The volume per atom and density of 9 crystals that contain beryllium were calculated with PBE in the unnamed plane-wave code, and the results are collected in the following table. No calculation is needed for the mean atomic mass, which follows from the composition given by the formula.

\begin{tabular}{lrrrr}
\hline
crystal & structure & volume per atom (Å³) & mean atomic mass (u) & density (g/cm³) \\
\hline
Be2Si & Immm & 12.3 & 15 & 2.08 \\
BeC & Cmcm & 6.6 & 11 & 2.65 \\
Be2CdO3 & R-3m & 15.1 & 30 & 3.27 \\
Be4Se3 & P-43m & 17.3 & 39 & 3.75 \\
Be3Ga & Cu3Au type & 10.5 & 24 & 3.83 \\
Zn2BeS2O & P6/mmm & 13.4 & 37 & 4.53 \\
Zn2BeSe3 & P31m & 21.3 & 63 & 4.88 \\
Be4Sb3 & Im-3m & 18.9 & 57 & 5.04 \\
BeMo & zinc blende & 15.9 & 52 & 5.50 \\
\hline
\end{tabular}

BeMo and Be2Si mark the two ends of the density range, at 5.50 g/cm³ and 2.08 g/cm³ respectively. A higher mean atomic mass is, for most entries, accompanied by a higher density. Zn2BeSe3 and BeMo run counter to this tendency. With 63 u, Zn2BeSe3 has a higher mean atomic mass than BeMo with 52 u, but a lower density: 4.88 g/cm³ compared with 5.50 g/cm³. That Zn2BeSe3 is less dense than BeMo while having heavier atoms is explained by the greater room its atoms occupy, with a volume per atom of 21.3 Å³ against 15.9 Å³. Density is mean atomic mass divided by volume per atom, so this is the whole explanation.

Volumes calculated with PBE are usually slightly larger than measured ones, so the densities are slightly too low.